### Computed band gap and mean nearest-neighbour distance for crystals of space group Cmc2_1

Table 1 lists the band gap and mean nearest-neighbour distance of 9 crystals of space group Cmc2_1. I calculated all values with r2SCAN+D3(BJ) in the unnamed code.

```
crystal,band gap (eV),mean nearest-neighbour distance (Å)
AsNF2,3.82,1.70
Ga2InN3,1.44,1.98
In2O3,1.23,2.11
GaInSeS2,1.96,2.35
In2S3,1.76,2.48
K2S3,1.60,2.51
In2Se3,1.02,2.60
K2SeS2,1.33,2.63
In2Te3,0.49,2.81
```

The band gap ranges from 0.49 eV for In2Te3 to 3.82 eV for AsNF2. The mean nearest-neighbour distance and the band gap broadly run against each other in this table. A larger mean nearest-neighbour distance usually comes with a smaller band gap. The trend breaks down for K2S3 relative to In2O3. Its mean nearest-neighbour distance is larger, at 2.51 Å against 2.11 Å, but its band gap is larger, at 1.60 eV against 1.23 eV.